### Computed Debye temperature, bulk modulus and mean nearest-neighbour distance for crystals that contain aluminium

We calculated the Debye temperature, bulk modulus and mean nearest-neighbour distance of 9 crystals that contain aluminium with SevenNet-l3i5, running the calculations in SevenNet. The table gathers the results. Unlike the other values, the mean atomic mass is simply worked out from the formula of each crystal.

| crystal | elastic Debye temperature (K) | bulk modulus (GPa) | mean atomic mass (u) | mean nearest-neighbour distance (Å) |
|---|---|---|---|---|
| Al3InAs3P (Amm2) | 329.51 | 64.2 | 56.44 | 2.4601 |
| GaAlN2 (P3m1) | 698.89 | 181.4 | 31.18 | 1.9223 |
| AlGa5PN5 (Cm) | 512.06 | 137.2 | 39.72 | 1.9821 |
| Al4CdSnO8 (C2/m) | 503.21 | 166.5 | 33.36 | 1.9174 |
| SrAl2PbO6 (P4/mmm) | 438.73 | 160.7 | 44.48 | 2.0677 |
| Al3Ni2Rh (P-3m1) | 342.37 | 164.7 | 50.21 | 2.5301 |
| AlNi2Cu3AgSn (Pmm2) | 284.15 | 127.5 | 70.20 | 2.6264 |
| Al2NiCu2 (R3m) | 391.40 | 150.7 | 47.95 | 2.5255 |
| Cr2AlAs (P2_1) | 426.58 | 152.4 | 51.47 | 2.4319 |

The highest bulk modulus belongs to GaAlN2 (181.4 GPa), the lowest to Al3InAs3P (64.2 GPa). As a rough rule, crystals with a higher mean atomic mass tend to have a lower bulk modulus. The trend breaks for Al3Ni2Rh and AlGa5PN5: Al3Ni2Rh has a higher mean atomic mass (50.21 u, against 39.72 u for AlGa5PN5), but the bulk modulus of Al3Ni2Rh is higher, at 164.7 GPa against 137.2 GPa.